The table below gives shear modulus and transverse speed of sound for 16 crystals that contain platinum, calculated with r2SCAN using VASP.

| crystal | structure | shear modulus (GPa) | transverse speed of sound (km/s) |
|---|---|---|---|
| Cs2PtI6 | Fm-3m | 6 | 1.1 |
| Pd3PtS4 | Fmmm | 25 | 1.9 |
| PdPt3S4 | Fmmm | 32 | 1.9 |
| CoPtH6 | R-3 | 34 | 2.1 |
| SrPt2O6 | P-31m | 37 | 2.2 |
| AgPt | P4/mmm | 43 | 1.7 |
| Pd3Pt | Cu3Au type | 49 | 1.9 |
| Cu3Pt | Cu3Au type | 59 | 2.2 |
| AlPt | R-3m | 63 | 2.2 |
| ThPt2 | cubic Laves | 73 | 2.0 |
| PtSi | Pnma | 76 | 2.5 |
| NbPt | R-3m | 79 | 2.3 |
| TaPt5 | C2/m | 97 | 2.2 |
| VPdPt | Pmmm | 100 | 2.7 |
| TiPt3 | Cu3Au type | 119 | 2.6 |
| TaPt | P4/mmm | 125 | 2.5 |

The highest transverse speed of sound here is that of VPdPt, 2.7 km/s, and the lowest is that of Cs2PtI6, 1.1 km/s. Across the table, a higher shear modulus tends to go with a higher transverse speed of sound. ThPt2 and SrPt2O6 are an example where the tendency fails: the shear modulus of ThPt2 is higher (73 GPa against 37 GPa), and still its transverse speed of sound, 2.0 km/s, is lower than the 2.2 km/s found for SrPt2O6.